Here are 8 selenium vacancies with their maximum shift of a host atom and density of states near the Fermi level, calculated with PBE+D3(BJ) using VASP.

| crystal | crystal structure | defect | max. shift of a host atom (Å) | DOS within 0.4 eV of the Fermi level (states/eV per atom) |
|---|---|---|---|---|
| ZrSnSe2S2 | Pm | Se vacancy (next to 2 Sn and 1 Zr), cell of 23 atoms | 0.298 | 0.16 |
| Hf2TeSe3 | P3m1 | Se vacancy (site 2 of 3), cell of 23 atoms | 0.037 | 0.33 |
| Pt3Se5S | P3m1 | Se vacancy (site 1 of 5), cell of 35 atoms | 0.079 | 0.27 |
| NbMo3Se8 | Pmm2 | Se vacancy (site 3 of 4), cell of 23 atoms | 0.048 | 0.38 |
| PtSe2 | CdI2 type | Se vacancy, −2% biaxial strain in the (0001) plane, cell of 26 atoms | 0.086 | 0.32 |
| Pt4Te3Se4S | P3m1 | Se vacancy (site 3 of 4), cell of 35 atoms | 0.146 | 0.36 |
| ZrTeSe | P3m1 | Se vacancy, cell of 26 atoms | 0.293 | 0.38 |
| Pt2TeSe2S | Pm | Se vacancy (site 1 of 2), cell of 23 atoms | 0.150 | 0.36 |

In terms of maximum shift of a host atom, the range runs from 0.037 Å for the Se vacancy in Hf2TeSe3 up to 0.298 Å for the Se vacancy in ZrSnSe2S2. For these crystals, the density of states near the Fermi level does not follow the maximum shift of a host atom in any obvious way. With 0.298 Å for the Se vacancy in ZrSnSe2S2 and 0.293 Å for the Se vacancy in ZrTeSe, the maximum shift of a host atom is close, but the density of states near the Fermi level comes out at 0.16 states/eV per atom and 0.38 states/eV per atom respectively.